### Calculated values of band gap and effective hole mass for crystals of space group Cm

For 9 crystals of space group Cm, the band gap and effective hole mass were calculated with PBEsol using GPAW 26.7.0. The results are given in the table below.

```
crystal,band gap (eV),hole mass (mₑ)
Mg4IBr7,2.9,1.024
Mg5PbSe4S2,1.6,0.745
TaVSb2O10,1.1,2.126
Al2InAs3,1.0,0.196
Na3Cu5O4,0.9,0.920
Sc2Al2GaSb5,0.7,0.379
Al6Ga4InBSb12,0.7,0.119
Al4In8SbAsP10,0.7,0.189
NaLiY2Te4,0.6,0.280
```

- A tendency was seen for the band gap to be larger in crystals with a larger effective hole mass.
- The trend was broken by Sc2Al2GaSb5 and Al2InAs3: although the effective hole mass was larger for Sc2Al2GaSb5 (0.379 mₑ) than for Al2InAs3 (0.196 mₑ), the band gap of Sc2Al2GaSb5 was smaller, at 0.7 eV against 1.0 eV.
- A further exception was found for NaLiY2Te4 and Al6Ga4InBSb12. Although the effective hole mass of NaLiY2Te4 was larger (0.280 mₑ vs. 0.119 mₑ), its band gap of 0.6 eV was smaller than the 0.7 eV of Al6Ga4InBSb12.
- The band gap was largest for Mg4IBr7 (2.9 eV) and smallest for NaLiY2Te4 (0.6 eV).

The calculations say nothing about whether each of these crystals can be prepared. Some have only been proposed in theory.